Here we compare 11 crystals that contain zirconium by their Fermi velocity, elastic constant C33, shear modulus and longitudinal speed of sound. Every value comes from a PBEsol calculation in VASP.

\begin{tabular}{lrrrrr}
\hline
crystal & structure & mean Fermi velocity (×10⁵ m/s) & C33 (GPa) & shear modulus (GPa) & longitudinal speed of sound (km/s) \\
\hline
ZrTiN2 & R-3m & 6.88 & 465.56 & 170.2 & 8.7 \\
ZrSiC2 & P4/mmm & 6.96 & 337.13 & 133.7 & 8.5 \\
ZrMoCN & P4/mmm & 5.97 & 559.67 & 176.6 & 8.2 \\
ZrNbC2 & P-3m1 & 5.03 & 622.09 & 139.0 & 7.9 \\
LaZrN2 & R-3m & 7.41 & 377.20 & 123.3 & 6.9 \\
ZrAl2 & P6/mmm & 6.24 & 178.67 & 71.3 & 6.8 \\
ZrTiC & R3m & 3.29 & 204.99 & 79.8 & 6.5 \\
ZrTiS2 & P4mm & 4.20 & 169.64 & 56.6 & 6.2 \\
Zr2Pd & I4/mmm & 4.26 & 162.21 & 52.1 & 5.0 \\
ZrHfAsC & P3m1 & 3.03 & 225.05 & 47.2 & 5.0 \\
Zr3Hf & P-6m2 & 3.07 & 177.26 & 36.4 & 4.2 \\
\hline
\end{tabular}

LaZrN2 has the highest Fermi velocity in the table, 7.41 ×10⁵ m/s, while ZrHfAsC has the lowest, 3.03 ×10⁵ m/s. Where the longitudinal speed of sound is higher, the Fermi velocity tends to be higher too. The trend does not hold for ZrTiN2 and LaZrN2. The longitudinal speed of sound of ZrTiN2 (8.7 km/s) exceeds that of LaZrN2 (6.9 km/s), while the Fermi velocity of ZrTiN2 (6.88 ×10⁵ m/s) is lower than the 7.41 ×10⁵ m/s of LaZrN2. On average, the Fermi velocity comes to 6.75 ×10⁵ m/s for the 3 crystals that contain nitrogen and to 4.51 ×10⁵ m/s for the rest.